Films that contain platinum compared by work function and mean nearest-neighbour distance

Using GPAW with PBE, we obtained the work function and mean nearest-neighbour distance of 7 films that contain platinum, listed in the table below.

```
crystal             crystal structure                     film  work function (eV)  mean nearest-neighbour distance (Å)
Ti3Pt3SiGe2(11-20)               P3m1                    6.3 Å                4.26                                 2.51
Zr3Pt2Si5(010)                      –  10 Å, Pt at the surface                5.01                                 2.53
PtGe(001)                        Pnma                    6.2 Å                4.60                                 2.53
PtTe(11-20)                      R-3m                    5.9 Å                4.56                                 2.62
Rb2PtS2(100)                     Immm                    5.5 Å                3.27                                 2.68
ZnPt3(111)                 Cu3Au type                    6.8 Å                5.17                                 2.75
PtPb(10-10)                         –  11 Å, Pb at the surface                4.00                                 2.80
```

No crystal in the table exceeds the mean nearest-neighbour distance of PtPb(10-10), and none falls below that of Ti3Pt3SiGe2(11-20). Across the table, the mean nearest-neighbour distance and the work function vary without a clear connection.